## Mean nearest-neighbour distance and formation energy for a set of crystals that contain gallium

For 10 crystals that contain gallium I computed mean nearest-neighbour distance and formation energy at the LDA level in CP2K. The table gives the values. The column with the mean atomic mass comes from the formulas, not from the calculations.

| crystal | structure | mean nearest-neighbour distance (Å) | formation energy (eV/atom) | mean atomic mass (u) |
|---|---|---|---|---|
| AlGaBi2Sb4 | I-42m | 2.7391 | 0.1579 | 125 |
| GaIn4Sb4As | Imm2 | 2.6740 | -0.1167 | 109 |
| GaSb | P4/nmm | 2.9954 | 0.1765 | 96 |
| Ga2In4As3P3 | P1 | 2.4397 | -0.2497 | 76 |
| Al2GaSb2As | Cm | 2.5087 | -0.2541 | 74 |
| Ga3As2P | P3m1 | 2.3841 | -0.3525 | 65 |
| AlGa3P4 | Cm | 2.3393 | -0.4707 | 45 |
| YMgGaSnN4 | Pm | 2.0274 | -0.8807 | 45 |
| Ga3InCu4O8 | P-3m1 | 1.8810 | -1.4348 | 44 |
| GaBAsN | P3m1 | 2.0677 | -0.4457 | 42 |

The highest formation energy in the table belongs to GaSb (0.1765 eV/atom), the lowest to Ga3InCu4O8 (-1.4348 eV/atom). Sorting by formation energy shows a tendency: the crystals with a higher formation energy mostly have a larger mean nearest-neighbour distance. An exception is Ga2In4As3P3: its formation energy (-0.2497 eV/atom) is higher than that of Al2GaSb2As (-0.2541 eV/atom), yet its mean nearest-neighbour distance (2.4397 Å) is smaller than that of Al2GaSb2As (2.5087 Å). For the 4 crystals that contain antimony, the formation energy averages -0.0091 eV/atom. For all other crystals in the table it averages -0.6390 eV/atom.